Each row of the table is one of 14 point defects in crystals that contain indium, and the columns give the maximum gap near the Fermi level and change in volume per atom. All values come from calculations with PBEsol, run in VASP.

| crystal | crystal structure | defect | max. gap near the Fermi level (eV) | change in volume (%) |
|---|---|---|---|---|
| YScIn2N4 | Pmmm | Mg-doped, cell of 32 atoms | 0.216 | −2.006 |
| AlInCu2O4 | C2/m | 25% Cl | 0.226 | 19.946 |
| AlIn2N3 | P3m1 | S-doped, cell of 36 atoms | 0.232 | 3.461 |
| AlInAg2Se4 | I-4 | Ga-doped, cell of 32 atoms | 0.342 | 0.129 |
| Ga3InP4 | R3m | Si-doped, +3% biaxial strain in the (0001) plane, cell of 32 atoms | 0.472 | −0.856 |
| In2HgTe4 | I-4 | 25% Zr | 0.529 | 1.091 |
| In2S3 | Cc | 12.5% Mg | 0.656 | 0.425 |
| AlInAsP | Pmm2 | Hg-doped, cell of 32 atoms | 0.877 | 1.157 |
| Al3Ga3InP7 | Cm | 16.7% Ge | 1.059 | 0.143 |
| Sc3InN4 | P2/c | 16.7% Ca | 1.174 | 3.083 |
| Sc2InN3 | Amm2 | Zn-doped, cell of 24 atoms | 1.174 | −1.912 |
| InGaZnO4 | R3m | Sc-doped, cell of 28 atoms | 1.483 | −0.802 |
| ScInN2 | P3m1 | 11.1% Ti | 1.596 | −1.240 |
| Al3InO6 | Cm | 5.56% N | 2.536 | 0.790 |

Comparing the change in volume per atom with the maximum gap near the Fermi level across the table, no clear pattern appears. The largest change in volume per atom in the table belongs to AlInCu2O4 with 25% Cl, at 19.946 %. The smallest belongs to Mg-doped YScIn2N4, at −2.006 %. The mean change in volume per atom is 6.645 % for the 3 crystals that contain oxygen and 0.316 % for all the others.